## Tabulated mean nearest-neighbour distance and shear modulus for crystals of space group Im-3m

For 11 crystals of space group Im-3m, the mean nearest-neighbour distance and shear modulus were computed with MACE using MACE-MPA-0. The values are collected in the table below.

| crystal | mean nearest-neighbour distance (Å) | shear modulus (GPa) |
|---|---|---|
| Ti12AlIn3N4 | 2.27 | 77.74 |
| CoW7 | 2.72 | 119.13 |
| Al4NiCu3 | 2.55 | 35.06 |
| Sc4Al3Cu | 2.91 | 52.44 |
| Ba4HfNb3O12 | 2.25 | 74.04 |
| Al5Co3 | 2.53 | 68.88 |
| Ta7W | 2.86 | 45.70 |
| Al4Ni3Cu | 2.51 | 63.93 |
| TiAl3Ru4 | 2.63 | 114.27 |
| Mn3AlIr4 | 2.63 | 83.14 |
| Ca12Si3SnO4 | 2.59 | 37.98 |

The shear modulus ranges from 35.06 GPa for Al4NiCu3 to 119.13 GPa for CoW7. Ordering the crystals by mean nearest-neighbour distance does not bring any clear order into their values of shear modulus. Taken together, the 3 crystals that contain copper reach a mean shear modulus of 50.48 GPa. For the remaining crystals the mean is 77.61 GPa.